### Computed values for films with (111) faces: work function and density of states near the Fermi level

What follows is a table of 14 films with (111) faces. The work function and density of states near the Fermi level given for each were calculated in VASP with r2SCAN. The crystal structures had been relaxed beforehand with another method, PBE.

| crystal | crystal structure | film | work function (eV) | DOS within 0.2 eV of the Fermi level (states/eV per atom) |
|---|---|---|---|---|
| Fe3Pt2Os3(111) | – | 9 Å, Os at the surface | 5.57 | 0.94 |
| Ni3Au3Pd2(111) | – | 8 Å, Au at the surface | 5.29 | 0.82 |
| Ni3Pd(111) | Cu3Au type | 4.2 Å | 4.98 | 1.17 |
| CuAu(111) | – | 8 Å, Au at the surface | 4.98 | 0.27 |
| FePd3(111) | Cu3Au type | 9.0 Å | 4.92 | 0.64 |
| Cu(111) | fcc | 8.4 Å | 4.77 | 0.33 |
| ZrIr3(111) | Cu3Au type | 9.2 Å | 4.74 | 1.06 |
| LiPd3(111) | Cu3Au type | 9.0 Å | 4.65 | 1.08 |
| NiSi2(111) | fluorite | 9.4 Å | 4.63 | 0.32 |
| Ni2Ir4P3(111) | – | 10 Å, Ni at the surface | 4.43 | 0.37 |
| TiH2(111) | fluorite | 17.9 Å | 4.07 | 0.61 |
| Zr3Al(111) | Cu3Au type | 5.1 Å | 4.05 | 1.94 |
| Cs2TaCl6(111) | Fm-3m | 12.3 Å | 3.20 | 1.05 |
| LiZn(111) | Fd-3m | 3.6 Å | 2.93 | 0.48 |

One looks in vain here for a clear link between the density of states near the Fermi level and the work function. Compare ZrIr3(111) and Cs2TaCl6(111), whose density of states near the Fermi level values, 1.06 states/eV per atom and 1.05 states/eV per atom, nearly coincide. The work function is 4.74 eV for ZrIr3(111) and 3.20 eV for Cs2TaCl6(111), a clear difference.